**Table of band gap and effective electron mass for crystals that contain yttrium**

This table holds calculated band gap and effective electron mass for 12 crystals that contain yttrium. I ran the calculations in the unnamed code at the PBE level. The column with the mean atomic mass is taken from the formula, not from the calculations.

```
crystal            band gap (eV)  mean atomic mass (u)  electron mass (mₑ)
YScInN3 (Amm2)              1.05                    48                 0.3
YSc2GaN4 (I4/mmm)           0.56                    38                 0.3
Y2ScAlN4 (P-42m)            0.90                    38                 0.3
YAl6GaO12 (P1)              3.74                    26                 0.4
YAl2N3 (P-3m1)              0.65                    31                 0.4
YAl3In2N6 (P3m1)            1.21                    40                 0.4
YSc2Ga2N5 (R3m)             0.90                    39                 0.4
Y2Al3BN6 (Cm)               2.17                    29                 0.5
LaYAl2O6 (P4/mmm)           3.14                    38                 0.5
LaY2AlO6 (P3m1)             3.02                    44                 0.6
YF3 (Fm-3m)                 5.73                    36                 0.9
YMgScO4 (Aem2)              3.64                    32                 1.1
```

The band gap ranges from 0.56 eV for YSc2GaN4 to 5.73 eV for YF3. Where the band gap is larger, the effective electron mass tends to be larger too. One deviation concerns YScInN3 and YAl2N3: with 1.05 eV against 0.65 eV, YScInN3 has the larger band gap, yet its effective electron mass, 0.3 mₑ, is smaller than the 0.4 mₑ of YAl2N3. Separating out the 7 crystals that contain nitrogen gives a mean band gap of 1.06 eV for them and 3.85 eV for the rest.